For 13 crystals of two elements I calculated degrees of spin polarisation near the Fermi level with rev-vdW-DF2. The runs were done in VASP, and the results are in the table. Geometries come from an earlier relaxation with PBEsol. The mean atomic mass is not a calculated result. It follows directly from the formula.

```
crystal              mean atomic mass (u)  degree of spin polarisation (%)
Co7Ir (Fmmm)                         75.6                               34
MnAs (Pnma)                          64.9                               46
Co2Mo (cubic Laves)                  71.3                               15
LaCo5 (P6/mmm)                       72.3                               79
FeCo2 (P-6m2)                        57.9                               16
CoCu (R-3m)                          61.2                               65
YCo5 (P6/mmm)                        63.9                               75
Fe3Sn (Fm-3m)                        71.6                               31
Co7Rh (Fmmm)                         64.4                               58
VCo3 (I4/mmm)                        56.9                               17
MnB (Pnma)                           32.9                               28
Co4Pd (I4/mmm)                       68.4                               70
Co2Cu (P2/m)                         60.5                               72
```

I see no consistent connection between mean atomic mass and degree of spin polarisation near the Fermi level in these data.